# Crystals that contain vanadium: formation energy and maximum atomic spin moment

The table below lists the formation energy and maximum atomic spin moment of 13 crystals that contain vanadium, calculated with PBEsol in VASP.

```
crystal	structure	formation energy (eV/atom)	max. spin moment of an atom (μB)
Ta2VCo6Ni3	R3m	-0.285	0.3
Mg14VGa	Amm2	0.068	2.4
VNiAsO6	Cc	-1.545	1.5
LaVZn2	P4/mmm	0.066	1.5
V2CuO6	P-1	-1.984	0.5
NbV3O8	Cmmm	-2.552	1.3
VZnO3	Cmcm	-2.033	1.0
VW3O8	Cmmm	-2.131	0.9
VCdSb2	R3m	0.403	1.8
ZrHf2V2Se10	R3m	-0.755	1.8
V2SeO2	I4_1md	-1.523	1.1
EuVO4	I4_1/amd	-2.836	6.0
VSi2BiO8	I-4m2	-2.103	0.7
```

Within this set, the maximum atomic spin moment shows no evident dependence on the formation energy. Of all crystals listed, VCdSb2 shows the highest formation energy (0.403 eV/atom). At the other end of the range stands EuVO4, with -2.836 eV/atom. Separating out the 8 crystals that contain oxygen gives a mean formation energy of -2.088 eV/atom for this subset and -0.101 eV/atom for the others.